### Density and lattice parameter c of crystals of space group R-3m that contain carbon

Below are density and lattice parameter c of 8 crystals of space group R-3m that contain carbon, calculated with LDA using ABINIT 10.8.3.

```
crystal,density (g/cm³),c (Å)
ZrTaC2,10.674,15.71
Zr2PC,6.247,17.68
TaNbC2,11.469,15.32
SiC,3.116,15.84
C,2.213,20.83
Zr2CO,7.236,15.95
Zr2CN,7.166,15.89
TiTaC2,10.274,15.00
```

Density ranges from 2.213 g/cm³ for C up to 11.469 g/cm³ for TaNbC2. Crystals with a higher density mostly have a smaller lattice parameter c. The trend does not hold for Zr2CO and SiC. Although the density of Zr2CO is higher (7.236 g/cm³ versus 3.116 g/cm³), its lattice parameter c is larger (15.95 Å versus 15.84 Å).

LDA usually gives volumes slightly smaller than measured, and so densities slightly too high.